Maximum atomic spin moment, work function and mean nearest-neighbour distance: films with (001) faces

We calculated the maximum atomic spin moment, work function and mean nearest-neighbour distance of 14 films with (001) faces with PBE, using GPAW. The table collects the results.

```
crystal,crystal structure,film,max. spin moment of an atom (μB),work function (eV),mean nearest-neighbour distance (Å)
VF2(001),rutile,8.2 Å,2.65,2.545,2.05
Mn2Cd3(001),–,"11 Å, Mn at the surface",3.87,3.669,2.90
Ti4TaAl8(001),–,"8 Å, Ti at the surface",0.48,3.680,2.71
Fe2CuAuBi2(001),–,"8 Å, Bi at the surface",2.64,3.827,2.70
Fe(001),–,"10 Å, Fe at the surface",2.92,3.879,2.45
Fe5Co2(001),–,"10 Å, Co at the surface",2.53,4.099,2.42
HfWMoSi6(001),–,"10 Å, Hf at the surface",0.16,4.247,2.56
FeGe(001),P2_13,9.3 Å,2.08,4.412,2.40
FeCo4(001),Immm,12.6 Å,2.63,4.457,2.43
MnGe(001),P2_13,4.8 Å,2.74,4.509,2.45
Co(001),fcc,3.5 Å,1.80,4.595,2.38
SrMgFeO4(001),–,"12 Å, Mg at the surface",2.61,4.662,2.02
Mn3AsP2(001),–,"9 Å, As at the surface",2.41,4.759,2.30
MnS2(001),Pa-3,11.0 Å,2.97,4.888,2.25
```

Between the work function and the maximum atomic spin moment there is no clear pattern here. Mn2Cd3(001) and Ti4TaAl8(001) have nearly the same work function, 3.669 eV and 3.680 eV, but clearly different maximum atomic spin moments: 3.87 μB against 0.48 μB.